## Bulk modulus, maximum zone-centre phonon frequency without LO shift and shear modulus for a set of crystals of space group C2/m

The table below gives the bulk modulus, maximum zone-centre phonon frequency without LO shift and shear modulus of 10 crystals of space group C2/m. All values were calculated with PET-OMat-S in UPET. It should be remembered that not all of these crystals need be makeable. The calculations do not decide this, and some exist only on paper.

```
crystal    bulk modulus (GPa)  max. phonon at Γ, no LO shift (cm⁻¹)  shear modulus (GPa)
W6C5                    348.5                                   710               172.95
Nb5C2N3                 281.9                                   648               137.13
Zr2HfMoN4               254.0                                   583               116.02
NbV2FeO8                201.8                                   781                91.01
Zn2Cu5                  124.1                                   218                39.26
Li2FeCoO4               115.4                                   540                62.95
Y5Al3N8                 107.6                                   683                75.84
Al5Cu4Ag                101.2                                   368                52.29
K2BiSbS4                 38.5                                   246                22.89
Na5I2Cl3                 17.9                                   188                10.51
```

If one sorts the crystals by maximum zone-centre phonon frequency without LO shift, the shear modulus mostly increases along with it: a higher maximum zone-centre phonon frequency without LO shift tends to come with a higher shear modulus. Compare NbV2FeO8 with Nb5C2N3. The maximum zone-centre phonon frequency without LO shift of NbV2FeO8 is higher (781 cm⁻¹ against 648 cm⁻¹), while its shear modulus is lower (91.01 GPa against 137.13 GPa), contrary to the tendency. Of the crystals in the table, NbV2FeO8 has the highest maximum zone-centre phonon frequency without LO shift (781 cm⁻¹) and Na5I2Cl3 the lowest (188 cm⁻¹).